CP2K was used to calculate the mean nearest-neighbour distance and minimum direct gap of 11 crystals of four elements with optB88-vdW, and the results were entered in the table. The mean atomic mass listed for each crystal followed from its formula and was not computed.

<table>
<tr><th>crystal</th><th>mean nearest-neighbour distance (Å)</th><th>minimum direct gap (eV)</th><th>mean atomic mass (u)</th></tr>
<tr><td>Cd2Pb2TeS3 (R3m)</td><td>2.74</td><td>0.6</td><td>108</td></tr>
<tr><td>AlGa2As2P (I-4m2)</td><td>2.44</td><td>0.9</td><td>58</td></tr>
<tr><td>Cs2PdBr3Cl (Amm2)</td><td>2.75</td><td>1.2</td><td>92</td></tr>
<tr><td>Cs2PtBr3F3 (Fmm2)</td><td>2.47</td><td>1.3</td><td>84</td></tr>
<tr><td>Ba3HfSn2O9 (P4/mmm)</td><td>2.27</td><td>1.4</td><td>65</td></tr>
<tr><td>CsLuCdTe3 (Cmcm)</td><td>3.05</td><td>1.5</td><td>134</td></tr>
<tr><td>LiAg2PS4 (I-42m)</td><td>2.26</td><td>1.5</td><td>48</td></tr>
<tr><td>Zn2SiGeP4 (I-4)</td><td>2.32</td><td>1.5</td><td>44</td></tr>
<tr><td>KAg2PS4 (I-42m)</td><td>2.36</td><td>1.6</td><td>52</td></tr>
<tr><td>Cs2AgBiCl6 (Fm-3m)</td><td>2.93</td><td>2.7</td><td>80</td></tr>
<tr><td>LiH2NO3 (P2_1/c)</td><td>1.27</td><td>2.9</td><td>10</td></tr>
</table>

No crystal in the table exceeded CsLuCdTe3 in mean nearest-neighbour distance, which came to 3.05 Å, and none fell below LiH2NO3, at 1.27 Å. Crystals with a larger mean nearest-neighbour distance tended to have a higher mean atomic mass as well. An exception was KAg2PS4: its mean nearest-neighbour distance of 2.36 Å was larger than the 2.27 Å of Ba3HfSn2O9, yet its mean atomic mass, 52 u, was lower than that of Ba3HfSn2O9, 65 u.